**Table of longitudinal speed of sound and Young's modulus for crystals of two elements**

The table lists the longitudinal speed of sound and Young's modulus of 15 crystals of two elements, as calculated with PBEsol in VASP.

\begin{tabular}{lrrr}
\hline
crystal & structure & longitudinal speed of sound (km/s) & Young's modulus (GPa) \\
\hline
CsAu & CsCl type & 1.9 & 21 \\
RbH & rock salt & 3.0 & 22 \\
Li2Ag & P6/mmm & 3.6 & 40 \\
MnCd2 & P4/mmm & 3.7 & 75 \\
LiF & rock salt & 7.4 & 130 \\
Zr3Pd5 & P4/mmm & 4.9 & 135 \\
Si2Ge & P3m1 & 6.9 & 144 \\
HfBe & CsCl type & 4.6 & 185 \\
Nb7Au & Im-3m & 5.4 & 196 \\
CoMo2 & Fmmm & 6.2 & 232 \\
TiSi2 & Cmcm & 8.5 & 274 \\
CuRh3 & P-6m2 & 5.8 & 277 \\
YN & rock salt & 7.6 & 309 \\
NbN & WC type & 8.8 & 559 \\
ReB2 & P6\_3/mmc & 7.6 & 679 \\
\hline
\end{tabular}

Among the listed crystals, the Young's modulus is highest for ReB2, at 679 GPa, and lowest for CsAu, at 21 GPa. In general, the Young's modulus is higher where the longitudinal speed of sound is higher. An exception is found for LiF and Nb7Au: the longitudinal speed of sound of LiF is higher (7.4 km/s against 5.4 km/s), yet its Young's modulus is lower (130 GPa against 196 GPa).